Electron affinity and ionisation energy of films with (100) faces

The electron affinity and ionisation energy were calculated for 10 films with (100) faces. The method is TPSS. The program is VASP 6.6.1. Before these calculations, the structures were relaxed with r2SCAN.

```
crystal         crystal structure    film  electron affinity (eV)  ionisation energy (eV)
CsRbO2(100)                  Imm2  10.5 Å                    0.89                   1.929
CdPb2S3(100)                 Immm   8.0 Å                    3.14                   4.619
Mg2SeS(100)                  Pmmn   7.5 Å                    3.35                   5.210
SiGeO4(100)                  Cmmm   9.2 Å                    4.94                   7.842
GaAlN2(100)                Pca2_1  13.6 Å                    3.31                   5.583
SrCaTi2O6(100)              I-42m  10.8 Å                    3.56                   6.228
ThSO(100)                  P4/nmm   7.9 Å                    2.69                   4.986
SrZrO3(100)                  Pnma   8.7 Å                    2.09                   5.785
LaLuO3(100)                P2_1/m  11.9 Å                    1.73                   5.215
HfO2(100)                  rutile  12.0 Å                    3.44                   7.673
```

The largest value of the electron affinity is 4.94 eV, for SiGeO4(100). The smallest is 0.89 eV, for CsRbO2(100). Crystals with a higher ionisation energy mostly have a larger electron affinity. The tendency does not hold for SrZrO3(100) and Mg2SeS(100). The ionisation energy of SrZrO3(100) is higher (5.785 eV, against 5.210 eV for Mg2SeS(100)). Its electron affinity is smaller (2.09 eV, against 3.35 eV).